The following 19 crystals with the cubic Laves structure were calculated with SevenNet-l3i5, using SevenNet. For each crystal the table shows the minimum optical phonon frequency, density, maximum zone-centre phonon frequency without LO shift and lattice parameter a.

```
crystal	min. optical phonon at Γ (cm⁻¹)	density (g/cm³)	max. phonon at Γ, no LO shift (cm⁻¹)	a (Å)
NaAu2	41.31	10.97	185.5	7.96
ScAl2	151.21	3.01	428.8	7.58
MgCu2	84.95	5.80	316.6	7.03
ScCo2	110.86	6.64	256.9	6.88
ScNi2	114.28	6.57	306.4	6.90
ScFe2	155.42	6.15	341.3	6.97
ScAu2	-59.40	12.34	207.7	7.79
HfZn2	85.94	10.32	252.6	7.36
HfMo2	103.00	11.27	235.0	7.59
Li2Lu	80.17	4.72	511.1	8.10
NaAg2	48.56	6.06	183.0	8.06
CaPd2	60.35	7.21	234.9	7.75
HfFe2	118.54	11.30	354.7	6.99
NaCd2	40.66	5.34	169.3	8.51
HfNb2	69.17	10.16	282.5	7.81
NbZn2	98.26	8.18	340.4	7.14
NaPt2	62.15	12.55	226.0	7.59
HfW2	93.24	16.36	244.6	7.63
Li2La	32.26	3.22	378.3	8.57
```

Of all the crystals listed, Li2La has the largest lattice parameter a, at 8.57 Å. The smallest value belongs to ScCo2, at 6.88 Å. The minimum optical phonon frequency and the lattice parameter a tend to move in opposite directions here: a higher minimum optical phonon frequency usually comes with a smaller lattice parameter a. The trend does not hold for HfMo2 and MgCu2. The minimum optical phonon frequency is 103.00 cm⁻¹ for HfMo2 and 84.95 cm⁻¹ for MgCu2, while the lattice parameter a is 7.59 Å and 7.03 Å respectively, so the lattice parameter a of HfMo2 is larger. Li2Lu is a further exception. Its minimum optical phonon frequency is higher than that of ScAu2 (80.17 cm⁻¹ against -59.40 cm⁻¹), yet its lattice parameter a is larger than that of ScAu2 (8.10 Å against 7.79 Å). Of the crystals in the table, 4 contain sodium. Their mean lattice parameter a is 8.03 Å, while the others average 7.47 Å.

When a negative frequency appears in the phonon table, it should not be taken literally. It marks an imaginary frequency, and that in turn means the structure is not stable as it stands.